In this exercise we work with 7 crystals that contain tantalum, whose Poisson's ratio and Young's modulus were computed at the PET-OMat-S level in UPET.

| crystal | structure | Poisson's ratio | Young's modulus (GPa) |
|---|---|---|---|
| Ta2W4C5N | Cm | 0.23 | 570.25 |
| Ta2NbW3C6 | Cm | 0.25 | 484.81 |
| TaW7 | P2/m | 0.31 | 325.71 |
| Ta4AsP3 | C2 | 0.27 | 279.10 |
| BaSrTaAlO6 | F-43m | 0.25 | 244.38 |
| TaMnFe | Amm2 | 0.33 | 212.13 |
| TaAs | rock salt | 0.36 | 124.78 |

If the rows are compared pairwise, the one with the higher Poisson's ratio usually has the lower Young's modulus. Compare TaW7 with BaSrTaAlO6. With 0.31 against 0.25, TaW7 has the higher Poisson's ratio, and still its Young's modulus is higher: 325.71 GPa against 244.38 GPa.